Below are the maximum atomic spin moment and gap between filled and empty levels of 9 point defects in crystals that contain germanium. All values come from r2SCAN0 calculations run in VASP 6.6.1. Before these calculations, all structures were relaxed with PBE.

| crystal | crystal structure | defect | max. spin moment of an atom (μB) | gap between filled and empty levels (eV) |
|---|---|---|---|---|
| SiGe3 | P3m1 | Mn-doped, cell of 36 atoms | 4.095 | 1.148 |
| Hf2GeSnO8 | Cmm2 | Hf vacancy (site 2 of 2), cell of 23 atoms | 0.747 | 0.000 |
| Si3GeO8 | Cmmm | Si vacancy (site 1 of 2), cell of 23 atoms | 0.704 | 1.891 |
| Si3GeSn2N8 | Pm | Sn vacancy (site 2 of 2), cell of 27 atoms | 0.627 | 2.880 |
| SiGeO4 | Cmmm | Si vacancy, cell of 23 atoms | 0.614 | 0.000 |
| GeO2 | P4_2/mnm | P-doped, cell of 24 atoms | 0.453 | 2.360 |
| Si5GeN8 | Pm | C-doped, cell of 28 atoms | 0.406 | 3.375 |
| Si3GePb3C5 | P3m1 | Bi-doped, cell of 36 atoms | 0.119 | 0.591 |
| Si5Ge | Imm2 | Mg-doped, cell of 30 atoms | 0.000 | 0.000 |

In this table there is no clear relation between the maximum atomic spin moment and the gap between filled and empty levels.